For 19 crystals that contain zirconium, the formation energies were computed at the PBE level in Quantum ESPRESSO 7.5 and are listed here. The column for mean atomic mass came from the formula alone, not from the calculations.

\begin{tabular}{lrr}
\hline
crystal & mean atomic mass (u) & formation energy (eV/atom) \\
\hline
ZrTi4V2N7 (R3m) & 34 & -1.4954 \\
Zr3Ti4N7 (Immm) & 40 & -1.6991 \\
ZrHfTi2O8 (C2/m) & 41 & -3.2052 \\
ZrNbO4 (Pmc2\_1) & 41 & -2.8838 \\
Ca2ZrHfO6 (P4/mmm) & 45 & -3.1784 \\
LaY3Zr4O14 (R-3m) & 45 & -3.4852 \\
Zr4Ti2NbN7 (R-3m) & 47 & -1.6145 \\
ZrHf2TiO8 (P-4m2) & 52 & -3.2813 \\
Zr5CN4 (I4/mmm) & 52 & -1.6132 \\
Sr2ZrPbO6 (P4/mmm) & 57 & -2.4297 \\
Zr4HfS10 (R-3m) & 58 & -1.2803 \\
ZrCoP (half-Heusler) & 60 & -0.9681 \\
ZrHfMo4N6 (P3m1) & 61 & -0.6852 \\
ZrHfS4 (Cmmm) & 66 & -1.4605 \\
ZrHfTaNb2N5 (Imm2) & 71 & -1.2818 \\
Zr3VRu3Si2 (P-62m) & 76 & -0.7198 \\
ZrHfW2N4 (P-3m1) & 87 & -0.7585 \\
Cs2ZrAsP (Immm) & 93 & -0.2757 \\
ZrTaMo (Cmmm) & 123 & 0.0803 \\
\hline
\end{tabular}

On the whole, the formation energy tended to be higher where the mean atomic mass was higher. ZrHf2TiO8 and ZrTi4V2N7 went against the tendency. The mean atomic mass was higher for ZrHf2TiO8 (52 u) than for ZrTi4V2N7 (34 u), while the formation energy of ZrHf2TiO8 (-3.2813 eV/atom) was lower than that of ZrTi4V2N7 (-1.4954 eV/atom). The formation energy ranged from -3.4852 eV/atom for LaY3Zr4O14 to 0.0803 eV/atom for ZrTaMo.